Here you find calculated ionisation energy and minimum direct gap for 9 films that contain aluminium. The method is PBE, and the program is CP2K. Structure relaxation was a separate step. It used another method, PBEsol.

\begin{tabular}{lrrrr}
\hline
crystal & crystal structure & film & ionisation energy (eV) & minimum direct gap (eV) \\
\hline
AlGa4As5(100) & I-4 & 13.5 Å & 4.51 & 1.1 \\
Al2Ga3Sb4P(100) & Imm2 & 8.5 Å & 4.58 & 0.4 \\
VAlC2(11-20) & R3m & 9.8 Å & 4.61 & 0.9 \\
Al2GaSb3(010) & Cm & 13.0 Å & 4.66 & 1.0 \\
AlGa2AsP2(010) & Imm2 & 7.8 Å & 5.40 & 1.7 \\
Sc5Al5In10As4N16(010) & – & 8 Å, As at the surface & 5.49 & 1.1 \\
Al2GaInP4(11-20) & R3m & 3.9 Å & 5.98 & 2.2 \\
YAlO3(11-20) & R-3c & 5.3 Å & 6.47 & 4.1 \\
AlGaO3(11-20) & R3c & 4.9 Å & 6.80 & 2.0 \\
\hline
\end{tabular}

AlGaO3(11-20) has the highest ionisation energy in the table, with 6.80 eV. AlGa4As5(100) has the lowest ionisation energy, with 4.51 eV. As a rule, a larger minimum direct gap comes with a higher ionisation energy. There may be exceptions. Take AlGa4As5(100) and VAlC2(11-20). The minimum direct gap of AlGa4As5(100) is larger (1.1 eV vs. 0.9 eV), but its ionisation energy is lower (4.51 eV vs. 4.61 eV). This goes against the trend.